In this section I turn to 8 tellurium vacancies. Their maximum shift of a host atom, outward shift of the neighbours and gap between filled and empty levels, as listed below, come from calculations with PBE+D3 that I carried out in CP2K.

```
crystal      crystal structure                                                                              defect  max. shift of a host atom (Å)  mean outward shift of neighbours (Å)  gap between filled and empty levels (eV)
Hg2TeSe                    R3m                                                        Te vacancy, cell of 27 atoms                           0.87                                −0.498                                     0.000
Bi3SbTe6                     –                                   Te vacancy (site 5 of 6), sheet, cell of 19 atoms                           0.19                                −0.076                                     0.429
TeO2                  P4_32_12                                                        Te vacancy, cell of 23 atoms                           0.78                                 0.483                                     0.484
InSb3Te6                     –                                   Te vacancy (site 1 of 6), sheet, cell of 19 atoms                           0.25                                 0.119                                     0.000
InSb3Te3Se3                 P1                                Te vacancy (next to 2 In and 1 Sb), cell of 29 atoms                           1.54                                −0.292                                     0.201
Sb2TeSe2                   R3m                Te vacancy, +3% biaxial strain in the (0001) plane, cell of 34 atoms                           0.15                                −0.105                                     0.247
Cd2TeSe                  P-4m2                                                        Te vacancy, cell of 31 atoms                           0.87                                −0.249                                     1.110
Sb2Te3                    R-3m  Te vacancy (3-fold site), +2% biaxial strain in the (0001) plane, cell of 34 atoms                           0.09                                −0.073                                     0.110
```

Between outward shift of the neighbours and gap between filled and empty levels the table shows no evident connection. The 5 crystals that contain antimony have a mean gap between filled and empty levels of 0.197 eV, the others one of 0.531 eV.